Data on crystals of space group P2/m that contain platinum: lattice parameter b and lattice parameter a

Calculations with PBEsol in Quantum ESPRESSO 7.5 provided the lattice parameter b and lattice parameter a for the 11 crystals of space group P2/m that contain platinum in the following table.

```
crystal	b (Å)	a (Å)
PtSnSe4	3.889	6.0269
PtSnS4	3.733	5.3684
Cu2PdPtO4	2.906	5.0272
AgAuPt2	2.784	4.8319
PtSnO4	3.201	4.5946
CoNiPdPt	2.661	4.4759
Ni2PdPt	2.664	4.4519
CoNi2Pt	2.598	4.3706
Co5Pt	2.555	4.3467
FeCoNiPt	2.632	4.3460
AlCu2Pt	2.773	4.3395
```

Crystals with a larger lattice parameter b mostly have a larger lattice parameter a as well. This does not hold for AlCu2Pt and CoNi2Pt. The lattice parameter b of AlCu2Pt is larger (2.773 Å against 2.598 Å), while its lattice parameter a is smaller (4.3395 Å against 4.3706 Å).

Split by whether they contain tin, the crystals give mean values of lattice parameter a of 5.3300 Å for the 3 that do and 4.5237 Å for those that do not. Of all entries, PtSnSe4 has the largest lattice parameter a (6.0269 Å) and AlCu2Pt the smallest (4.3395 Å).